We take 9 crystals of three elements and compare their effective hole mass and band gap, calculated with PBE using SIESTA. The atoms sit where a prior r2SCAN relaxation put them. Mean atomic mass is read off the composition, so it is not a result of the runs.

| crystal | structure | hole mass (mₑ) | mean atomic mass (u) | band gap (eV) |
|---|---|---|---|---|
| CaY2Se4 | spinel | 0.689 | 76.3 | 2.18 |
| Zr3Ge3N8 | C2 | 0.985 | 43.1 | 1.57 |
| Ag3PS3 | R3c | 0.571 | 64.4 | 1.25 |
| Ag3AsS3 | R3c | 0.549 | 70.7 | 1.12 |
| MnCd3Te4 | Pmm2 | 0.258 | 112.8 | 1.03 |
| BaFe2S4 | I4/m | 1.731 | 53.9 | 0.63 |
| TaNbSe5 | Pmm2 | 0.899 | 95.5 | 0.57 |
| HfSnS4 | I2_12_12_1 | 1.060 | 70.9 | 0.48 |
| YAlN2 | P4/nmm | 0.402 | 36.0 | 0.32 |

There is no clear pattern between mean atomic mass and effective hole mass across these crystals. Looking at effective hole mass, the range runs from 0.258 mₑ for MnCd3Te4 up to 1.731 mₑ for BaFe2S4.